The following table reports calculated minimum direct gaps for 10 crystals of space group C2/m that contain oxygen, obtained with LAK in VASP. The crystal structures used in these calculations had been relaxed beforehand with PBEsol. The mean atomic mass is included for reference and is fixed by the formula, independent of the calculations.

```
crystal    minimum direct gap (eV)  mean atomic mass (u)
In4GeO8                       2.13                    51
ScGaO3                        4.88                    33
Mg4ZrTiO8                     3.63                    26
Hf2Ti3O10                     2.16                    44
Ga4GeO8                       3.24                    37
AlGaO3                        4.67                    29
VZn2AsO7                      2.93                    34
Cd4SiSnO8                     0.99                    52
Hf2Ge3O10                     2.41                    49
BaGeP2O8                      5.45                    33
```

The minimum direct gap and the mean atomic mass are inversely correlated: where the minimum direct gap is larger, the mean atomic mass is usually lower. Comparing BaGeP2O8 and Mg4ZrTiO8 shows a deviation from this behaviour, since BaGeP2O8 combines a larger minimum direct gap (5.45 eV against 3.63 eV) with a mean atomic mass that is higher (33 u against 26 u). Of all entries, the minimum direct gap is largest for BaGeP2O8, at 5.45 eV, and smallest for Cd4SiSnO8, at 0.99 eV. For the 3 crystals that contain gallium, we obtain a mean minimum direct gap of 4.26 eV, while the rest average 2.81 eV.